For 11 crystals that contain tellurium, the table reports Debye temperature, Poisson's ratio and shear modulus as obtained from calculations with Stillinger-Weber. These calculations were carried out in LAMMPS. The mean atomic mass requires no calculation beyond the formula of each crystal.

```
crystal        structure  elastic Debye temperature (K)  mean atomic mass (u)  Poisson's ratio  shear modulus (GPa)
CdHg5Te6            P31m                          145.6                   157            0.339                15.28
Zn3Cd4HgTe8           C2                          188.1                   117            0.316                19.51
Zn5HgTe6              Cm                          194.1                   108            0.332                19.64
ZnCdTe2               Cm                          198.1                   108            0.315                20.22
Cd4Te3Se            Amm2                          202.1                   114            0.290                21.98
Zn5Te4Se           I-4m2                          228.4                    92            0.324                23.71
Zn3Cd2Te3Se2          Cm                          232.1                    96            0.305                25.58
Zn5Te4S              R3m                          248.3                    87            0.329                26.76
Zn8Cd2Te5Se4S         Pm                          255.1                    87            0.313                28.43
Zn3CdTe2SeS         Pmm2                          265.9                    84            0.308                30.14
Zn6TeS5             P3m1                          334.8                    57            0.354                33.70
```

Across the table, the shear modulus is highest for Zn6TeS5 and lowest for CdHg5Te6. The two values are 33.70 GPa and 15.28 GPa. Every crystal occupies the same place in the ranking by Debye temperature as in the ranking by shear modulus. The mean shear modulus is 29.76 GPa over the 4 crystals that contain sulfur. Over all other crystals it is 20.85 GPa.